Table of band gaps for crystals of three elements

What follows is a table of band gaps for 12 crystals of three elements, computed with HSE06@PBE in GPAW 26.7.0. The structures were not relaxed with the same method. That step had been done with r2SCAN beforehand. The mean atomic mass is not a result of the calculations. It follows directly from the formula.

```
crystal	structure	band gap (eV)	mean atomic mass (u)
SiGeO4	Pnc2	5.32	27
LaYO3	Cm	5.25	55
LaAlO3	R3m	4.95	43
Tl3GeF7	P4/mbm	4.71	74
CsGeI3	Pnma	2.88	117
Rb2PdCl6	Fm-3m	2.45	54
Ag2CO3	C2/m	1.91	46
Ag2SeBr6	Fm-3m	1.89	86
Zn5CdTe6	Cm	1.88	100
RbAuI3	C2/m	1.19	133
Pb6SeS5	C2/m	0.79	124
LaAsTe	Pnma	0.44	114
```

The band gap ranges from 0.44 eV for LaAsTe up to 5.32 eV for SiGeO4. The mean atomic mass and the band gap mostly move in opposite directions here, with a higher mean atomic mass usually meaning a smaller band gap. An example that does not fit is Tl3GeF7, whose mean atomic mass of 74 u is higher than the 46 u of Ag2CO3, while its band gap, at 4.71 eV, is larger than the 1.91 eV of Ag2CO3. LaYO3 and Rb2PdCl6 have nearly the same mean atomic mass (55 u and 54 u), but their band gap differs clearly: 5.25 eV against 2.45 eV. If you separate out the 4 crystals that contain oxygen, their mean band gap is 4.36 eV, compared with 2.03 eV for the rest.